### Calculated mean nearest-neighbour distance and surface energy of films with (110) faces

This table contains calculated mean nearest-neighbour distance and surface energy for 9 films with (110) faces. Method: PET-OMAD-S+D3(BJ). Code: UPET.

```
crystal,crystal structure,film,mean nearest-neighbour distance (Å),surface energy (J/m²)
AlN(110),zinc blende,9.3 Å,1.842,2.85
HfO2(110),Pca2_1,7.2 Å,2.006,2.07
BAs(110),zinc blende,8.5 Å,2.020,2.06
Mg3ZnO4(110),P4/mmm,10.7 Å,2.086,1.38
InN(110),zinc blende,10.6 Å,2.112,1.82
ScInN2(110),P4/mmm,11.3 Å,2.223,1.61
NaLiCl2(110),P4/mmm,10.7 Å,2.542,0.33
InAs(110),zinc blende,12.9 Å,2.603,0.78
CdTe(110),zinc blende,11.5 Å,2.754,0.48
```

No crystal in the table exceeds AlN(110) in surface energy (2.85 J/m²), and none falls below NaLiCl2(110) (0.33 J/m²). The table shows a broad inverse relation between surface energy and mean nearest-neighbour distance: a higher surface energy usually accompanies a smaller mean nearest-neighbour distance. An exception is InN(110): its surface energy is higher than that of Mg3ZnO4(110) (1.82 J/m² against 1.38 J/m²), yet its mean nearest-neighbour distance is larger (2.112 Å against 2.086 Å). Crystals that contain nitrogen (3 in the table) average 2.09 J/m² in surface energy, against 1.18 J/m² for the others.